### The minimum direct gaps of crystals of space group C222_1

We calculate the minimum direct gaps of 6 crystals of space group C222_1 with r2SCAN in VASP, and the following table reports the results. All structures enter these calculations after a prior relaxation with PBE. The formula of each crystal fixes its mean atomic mass, so this column is not a computed result.

| crystal | mean atomic mass (u) | minimum direct gap (eV) |
|---|---|---|
| BaTiO3 | 46.6 | 2.57 |
| SnO2 | 50.2 | 2.60 |
| SnSiO4 | 35.1 | 3.53 |
| SiGeO4 | 27.5 | 4.90 |
| SiO2 | 20.0 | 6.18 |
| SiCO4 | 17.3 | 7.07 |

On the whole, the minimum direct gap falls as the mean atomic mass rises, although the trend admits exceptions. SnO2 and BaTiO3 depart from the trend. With a mean atomic mass of 50.2 u, SnO2 exceeds BaTiO3 (46.6 u), yet the minimum direct gap of SnO2, 2.60 eV, is larger than that of BaTiO3, 2.57 eV.